In this example we computed the formation energy, density and volume per atom of 12 crystals of three elements. Every calculation used MACE-MPA-0 and was run in MACE.

```
crystal   structure  formation energy (eV/atom)  density (g/cm³)  volume per atom (Å³)
La3YO6          R-3                      -3.640              5.6                  17.8
Ta2Pb2O7      Fd-3m                      -2.428              9.4                  14.3
BiAsO4       I4_1/a                      -1.473              7.3                  13.2
K2PtBr6       Fm-3m                      -1.163              4.1                  33.6
TaNbN2         Amm2                      -1.092             11.5                  10.9
NiPt3Si4     Pmc2_1                      -0.638             10.8                  14.5
NiPtSi2        P4mm                      -0.492              9.8                  13.1
Ti6AuIr        Pm-3                      -0.467              8.9                  15.8
ScCrC2     P6_3/mmc                      -0.423              5.0                  10.1
Ti2MnCo      P4/mmm                      -0.405              6.7                  13.0
Ge4Te3Se     P4/mmm                      -0.112              6.0                  26.0
TaNbW4         Cmme                      -0.062             16.7                  16.7
```

Looking down the formation energy column, we found the largest value for TaNbW4 (-0.062 eV/atom) and the smallest for La3YO6 (-3.640 eV/atom). We also compared the density with the formation energy, but in this table the two showed no clear relation. Among the crystals, 3 contain oxygen. Their mean formation energy was -2.514 eV/atom, while the others had a mean formation energy of -0.539 eV/atom.